**Results for crystals of two elements: transverse speed of sound and shear modulus**

For 7 crystals of two elements, transverse speed of sound and shear modulus were calculated with RPBE+D3 using GPAW. The results are given below.

```
crystal    structure  transverse speed of sound (km/s)  shear modulus (GPa)
CdTe        wurtzite                              1.35                 10.2
GaSb     zinc blende                              2.34                 29.5
InP         wurtzite                              2.55                 30.2
AlSb     zinc blende                              2.68                 29.9
GaAs     zinc blende                              2.82                 40.5
GaP      zinc blende                              3.52                 49.2
GaN      zinc blende                              4.02                 93.0
```

Of all entries, GaN has the highest transverse speed of sound, 4.02 km/s, and CdTe the lowest, 1.35 km/s. In general, where the transverse speed of sound is higher, the shear modulus is higher too. Compare AlSb (transverse speed of sound 2.68 km/s, shear modulus 29.9 GPa) with InP (transverse speed of sound 2.55 km/s, shear modulus 30.2 GPa). Here the crystal with the higher transverse speed of sound has the lower shear modulus. Averaged over the 4 crystals that contain gallium, the transverse speed of sound is 3.17 km/s. Averaged over the rest, it is 2.19 km/s.